For 8 crystals that contain arsenic the band gaps were computed with PBE+D3+SOC, using GPAW, and the results are listed below. For the structures themselves, a relaxation with PBEsol was done first, and these calculations start from it. The average atomic mass is just a consequence of the composition, so it is not an output of the calculations.

<table>
<tr><th>crystal</th><th>mean atomic mass (u)</th><th>band gap (eV)</th></tr>
<tr><td>BAs (zinc blende)</td><td>42.87</td><td>1.116</td></tr>
<tr><td>Ga2AsP (P-4m2)</td><td>61.34</td><td>1.085</td></tr>
<tr><td>GaAlAs2 (P3m1)</td><td>61.64</td><td>0.703</td></tr>
<tr><td>Ga4As3P (Cm)</td><td>66.83</td><td>0.714</td></tr>
<tr><td>CdSiAs2 (I-42d)</td><td>72.58</td><td>0.627</td></tr>
<tr><td>Cd2SiGeAs4 (I-4)</td><td>78.15</td><td>0.166</td></tr>
<tr><td>Ga2SbAs (P-4m2)</td><td>84.03</td><td>0.000</td></tr>
<tr><td>AlIn2SbAs2 (P3m1)</td><td>88.04</td><td>0.000</td></tr>
</table>

If you compare mean atomic masses and band gaps, the crystals with the higher mean atomic masses mostly have the smaller band gaps. Ga4As3P and GaAlAs2 are a case where the trend breaks. Although Ga4As3P has the higher mean atomic mass, at 66.83 u versus 61.64 u, its band gap is larger, at 0.714 eV versus 0.703 eV.

One thing to be aware of is that PBE+D3+SOC band gaps are usually smaller than measured band gaps.